**A look at elastic constant C44, lattice parameter a, maximum zone-centre phonon frequency without LO shift and formation energy across crystals with the wurtzite structure**

This table lists elastic constant C44, lattice parameter a, maximum zone-centre phonon frequency without LO shift and formation energy for 13 crystals with the wurtzite structure, all calculated with PBEsol in VASP.

| crystal | C44 (GPa) | a (Å) | max. phonon at Γ, no LO shift (cm⁻¹) | formation energy (eV/atom) |
|---|---|---|---|---|
| CuCl | 10.24 | 3.72 | 274 | -0.416 |
| HgSe | 11.79 | 4.35 | 175 | -0.194 |
| CdSe | 12.68 | 4.31 | 185 | -0.558 |
| HgS | 13.20 | 4.17 | 284 | -0.173 |
| CuI | 13.71 | 4.19 | 153 | -0.286 |
| CdS | 15.03 | 4.13 | 296 | -0.621 |
| CdO | 17.85 | 3.64 | 436 | -1.023 |
| SiSn | 30.58 | 4.22 | 344 | 0.150 |
| SiGe | 45.11 | 3.90 | 404 | 0.026 |
| WN | 59.50 | 2.89 | 730 | -0.231 |
| GaN | 92.10 | 3.18 | 677 | -0.627 |
| AlN | 111.70 | 3.11 | 715 | -1.520 |
| BN | 333.07 | 2.54 | 1116 | -1.372 |

BN has the highest elastic constant C44 here, 333.07 GPa. At the other end is CuCl, with 10.24 GPa. There's a general trend here: the higher the maximum zone-centre phonon frequency without LO shift, the higher the elastic constant C44, more or less. One exception is CuCl against CuI: CuCl has the higher maximum zone-centre phonon frequency without LO shift (274 cm⁻¹ versus 153 cm⁻¹), but its elastic constant C44 is lower, 10.24 GPa versus 13.71 GPa. The 4 crystals that contain nitrogen have a mean elastic constant C44 of 149.09 GPa, the rest 18.91 GPa.